For this report I calculated the density and minimum optical phonon frequency of 13 crystals that contain iodine with r2SCAN+D3(BJ), using GPAW, and the results are collected in the table. I added the mean atomic mass for comparison. It is taken from the formula and is not an output of the calculations.

\begin{tabular}{lrrrr}
\hline
crystal & structure & mean atomic mass (u) & density (g/cm³) & min. optical phonon at Γ (cm⁻¹) \\
\hline
GeI4 & P-43m & 116.05 & 4.21 & 41.2 \\
AsI3 & R-3 & 113.91 & 4.94 & 38.3 \\
AsI3 & P6\_3 & 113.91 & 4.59 & 32.7 \\
SiI4 & P-43m & 107.14 & 3.89 & 39.8 \\
MgI2 & CdI2 type & 92.70 & 4.47 & 66.9 \\
HgI & I4/mmm & 163.75 & 7.62 & 29.5 \\
PbI4 & P-43m & 142.96 & 5.26 & 40.0 \\
Hg2ICl & I4mm & 140.88 & 7.37 & 30.7 \\
SnI4 & P-43m & 125.26 & 4.45 & 40.9 \\
PI3 & P6\_3 & 102.92 & 4.22 & 29.9 \\
ZrI4 & P-43m & 119.76 & 4.17 & 37.8 \\
SiI3 & C2/m & 102.20 & 4.03 & 20.0 \\
SbI3 & P6\_3 & 125.62 & 4.78 & 35.9 \\
\hline
\end{tabular}

For these crystals, knowing the minimum optical phonon frequency does not tell me much about the density. The minimum optical phonon frequency ranges from 20.0 cm⁻¹ for SiI3 to 66.9 cm⁻¹ for MgI2.